For 8 point defects in crystals that contain gallium, change in volume per atom and substitution energy were calculated with PBEsol in the unnamed code and are given in the table.

| crystal | crystal structure | defect | change in volume (%) | substitution energy (eV) |
|---|---|---|---|---|
| GaIn4Sb3As2 | Cm | Al-doped, cell of 30 atoms | -1.22 | -0.21 |
| Ga6In2Sb3As5 | P3m1 | P-doped, cell of 48 atoms | -0.44 | 0.01 |
| SrGa2Au2 | Cmme | Al-doped, cell of 30 atoms | -0.15 | -0.16 |
| Al2Ga4SbAs5 | Pm | Bi-doped, cell of 48 atoms | 0.56 | 0.63 |
| GaInTe2 | R-3m | Pb-doped, cell of 52 atoms | 0.58 | 0.08 |
| Zr3Nb2Ga3 | P6_3/mcm | Cd-doped, cell of 32 atoms | 0.80 | 1.88 |
| YGaO3 | Pnma | S-doped, cell of 40 atoms | 3.29 | 4.39 |
| GaInCuAgSe4 | I-4 | Pb-doped, cell of 32 atoms | 4.99 | 1.14 |

A tendency showed between substitution energy and change in volume per atom: the two mostly rose together. P-doped Ga6In2Sb3As5 and Al-doped SrGa2Au2 did not fit the tendency. P-doped Ga6In2Sb3As5 had the higher substitution energy, 0.01 eV against -0.16 eV, and still the smaller change in volume per atom, -0.44 % against -0.15 %. Averaged over the 4 crystals that contain indium, the substitution energy was 0.26 eV. For the rest it was 1.68 eV. The defects are neutral, and their energies are for atoms exchanged with the pure elements.